### Table of densities of states near the Fermi level for crystals of four elements

This table holds the densities of states near the Fermi level that I calculated for 7 crystals of four elements. The calculations were done with mBEEF in VASP 6.6.1. Before these calculations, I had relaxed the crystal structures with PBEsol. The column with the mean atomic mass comes from the formulas, not from the calculations.

```
crystal    structure  DOS within 0.2 eV of the Fermi level (states/eV per atom)  mean atomic mass (u)
V2CoNiSi2      P-4m2                                                       0.53                    46
Zr2HfTiN2       Amm2                                                       0.47                    73
TiTaVC3         Imm2                                                       0.37                    53
TiTaWC3         Imm2                                                       0.33                    75
TiTaNbC3        Imm2                                                       0.30                    60
TiTaSiC3        Imm2                                                       0.25                    49
Cu2GeSe2S       Imm2                                                       0.15                    65
```

I find the highest density of states near the Fermi level for V2CoNiSi2 (0.53 states/eV per atom) and the lowest for Cu2GeSe2S (0.15 states/eV per atom). I see no clear relation between the mean atomic mass and the density of states near the Fermi level in this table.